Calculated minimum direct gap, electron affinity and ionisation energy for films that contain silicon

For 13 films that contain silicon, minimum direct gap, electron affinity and ionisation energy were computed using rev-vdW-DF2 in CP2K, and the results are collected below. All calculations start from structures relaxed with PBE.

| crystal | crystal structure | film | minimum direct gap (eV) | electron affinity (eV) | ionisation energy (eV) |
|---|---|---|---|---|---|
| SiSnC2(110) | I-42d | 8.4 Å | 0.312 | 5.0 | 5.28 |
| TaSiC2(11-20) | R3m | 6.4 Å | 0.418 | 4.3 | 4.51 |
| Si3Ge3SnC(010) | Cm | 3.8 Å | 0.845 | 4.0 | 4.76 |
| TiPtSi(110) | half-Heusler | 10.4 Å | 0.148 | 4.2 | 4.36 |
| SiGe2Sn(11-20) | P3m1 | 6.2 Å, H-capped | 2.131 | 3.4 | 5.19 |
| Si2Ge3Sn(100) | Pmn2_1 | 6.2 Å, H-capped | 1.588 | 3.5 | 4.91 |
| Si3N4(0001) | P6_3/m | 7.3 Å | 1.962 | 4.1 | 6.02 |
| HfTiSi2C4(11-20) | P3m1 | 8.1 Å | 1.018 | 3.2 | 4.09 |
| SiGe(11-20) | P3m1 | 4.0 Å, H-capped | 2.196 | 3.0 | 5.19 |
| Si2Sn(110) | Imma | 9.7 Å, H-capped | 1.617 | 3.5 | 4.78 |
| SnGeSiC(11-20) | P3m1 | 7.5 Å | 0.173 | 4.3 | 4.43 |
| HfSiC2(11-20) | R3m | 9.9 Å | 0.877 | 3.1 | 3.90 |
| Si2Ge2SnC(100) | Imm2 | 3.8 Å | 1.123 | 4.2 | 5.08 |

The electron affinity mostly runs against the minimum direct gap here, with some exceptions. Compare Si3N4(0001) with HfSiC2(11-20). The minimum direct gap of Si3N4(0001) is 1.962 eV, that of HfSiC2(11-20) 0.877 eV, and yet the electron affinity of Si3N4(0001) (4.1 eV) is larger than that of HfSiC2(11-20) (3.1 eV). The electron affinity ranges from 3.0 eV for SiGe(11-20) to 5.0 eV for SiSnC2(110).